# Screening of crystals that contain iron by band gap on the k-point mesh, formation energy and volume per atom

For this screening we calculated the band gap on the k-point mesh, formation energy and volume per atom of 16 crystals that contain iron using PBE+U as implemented in VASP, and the results are collected in the table. Zero stands for any gap under 0.1 eV.

| crystal | gap on the k-point mesh (eV) | formation energy (eV/atom) | volume per atom (Å³) |
|---|---|---|---|
| Zn2FeO3F (R-3c) | 1.89 | −1.73 | 19.43 |
| FeCu2OF5 (P3_1) | 0.48 | −1.91 | 11.54 |
| Nb2Zn2Fe2O9 (Cc) | 1.99 | −2.29 | 11.72 |
| Sr2FeF6 (Cmce) | 3.86 | −3.66 | 15.89 |
| Zr2Fe3CoO8 (C2/c) | 2.33 | −2.46 | 12.47 |
| K2NaFeF6 (Fm-3m) | 4.13 | −2.97 | 15.14 |
| NaLi3Fe4O8 (P-1) | 2.49 | −1.91 | 9.85 |
| FeNi2TeO6 (R3) | 0.00 | −1.40 | 11.14 |
| V3Fe3O8 (C2/m) | 1.44 | −2.12 | 11.42 |
| Mn2Fe2Bi2O9 (P2_1/c) | 1.22 | −1.78 | 14.46 |
| Cs4Fe3CoF12 (R-3m) | 2.31 | −2.73 | 17.23 |
| FeNiGe2O6 (C2/c) | 1.60 | −1.86 | 11.52 |
| FeNi2As2O9 (P1) | 0.59 | −1.43 | 14.15 |
| GdGa8Fe4 (I4/mmm) | 0.00 | −0.27 | 14.94 |
| Na8Fe2Ag6O9 (P-3) | 0.00 | −1.04 | 15.15 |
| Gd2Fe15Co2 (R-3m) | 0.00 | 0.01 | 13.60 |

The 5 crystals that contain fluorine have a mean band gap on the k-point mesh of 2.53 eV, compared with 1.06 eV for the rest. The formation energy and the band gap on the k-point mesh pull in opposite directions. A higher formation energy usually means a smaller band gap on the k-point mesh.

Compare Zn2FeO3F with FeCu2OF5: the formation energy is higher for Zn2FeO3F (−1.73 eV/atom against −1.91 eV/atom), while the band gap on the k-point mesh is larger (1.89 eV against 0.48 eV). NaLi3Fe4O8 and Nb2Zn2Fe2O9 break the pattern as well: NaLi3Fe4O8 has the higher formation energy (−1.91 eV/atom against −2.29 eV/atom), yet its band gap on the k-point mesh is larger than that of Nb2Zn2Fe2O9 (2.49 eV against 1.99 eV).